Calculated band gap, formation energy, mean nearest-neighbour distance and effective electron mass for crystals of space group Cm

The table below lists band gap, formation energy, mean nearest-neighbour distance and effective electron mass for 12 crystals of space group Cm, all calculated with r2SCAN in the unnamed code.

```
crystal       band gap (eV)  formation energy (eV/atom)  mean nearest-neighbour distance (Å)  electron mass (mₑ)
AlGa3Sb2P2              0.4                      −0.322                                 2.45               0.123
Al5Ga3As4P4             0.7                      −0.359                                 2.37               0.243
Ag10P2S8ICl3            1.8                      −0.389                                 2.36               0.244
Zn2SnTe2Se              0.4                      −0.404                                 2.62               0.450
AlIn5As2P4              1.1                      −0.430                                 2.49               0.078
MgHg5S6                 0.4                      −0.462                                 2.53               0.056
Na2Mg2SbP               0.8                      −0.529                                 2.72               0.165
Cd6SeS5                 1.4                      −0.813                                 2.55               0.142
CaCu2SiSeS3             1.8                      −0.968                                 2.26               0.379
Al2Cd3SnO8              1.4                      −2.033                                 1.98               0.269
Gd3GaO6                 3.0                      −3.135                                 2.07               0.433
Y2ZrSiO7                5.2                      −3.587                                 1.86               0.511
```

Sorting by band gap mostly sorts by mean nearest-neighbour distance in reverse: crystals with a larger band gap generally show a smaller mean nearest-neighbour distance. Compare Cd6SeS5 with Al5Ga3As4P4: Cd6SeS5 has the larger band gap, 1.4 eV against 0.7 eV, and still its mean nearest-neighbour distance is larger, 2.55 Å against 2.37 Å. Na2Mg2SbP comes out on top for mean nearest-neighbour distance with 2.72 Å, while Y2ZrSiO7 sits at the bottom with 1.86 Å.